Using LDA as implemented in CP2K, the Debye temperature and density of states near the Fermi level of 8 crystals that contain aluminium were calculated. The results are shown below.

```
crystal         structure  elastic Debye temperature (K)  DOS within 0.2 eV of the Fermi level (states/eV per atom)
AlBAsN               P3m1                            716                                                        0.1
Al3CoCu              P3m1                            596                                                        0.3
Al3Cu              P4/mmm                            489                                                        0.3
AlGaO3   cubic perovskite                            609                                                        0.4
CaAl2         cubic Laves                            510                                                        0.4
Al2Co           CdI2 type                            513                                                        0.6
LaAl2         cubic Laves                            373                                                        0.6
Ca2AlSb              Amm2                            309                                                        0.7
```

Crystals with a higher Debye temperature mostly have a lower density of states near the Fermi level. Not every pair follows the pattern. For AlGaO3 and Al3Cu, the Debye temperatures are 609 K and 489 K, so AlGaO3 has the higher Debye temperature, yet the densities of states near the Fermi level are 0.4 states/eV per atom and 0.3 states/eV per atom, and the density of states near the Fermi level of AlGaO3 is the higher one. At 0.7 states/eV per atom, the density of states near the Fermi level of Ca2AlSb is the highest listed here. The lowest value, 0.1 states/eV per atom, is that of AlBAsN.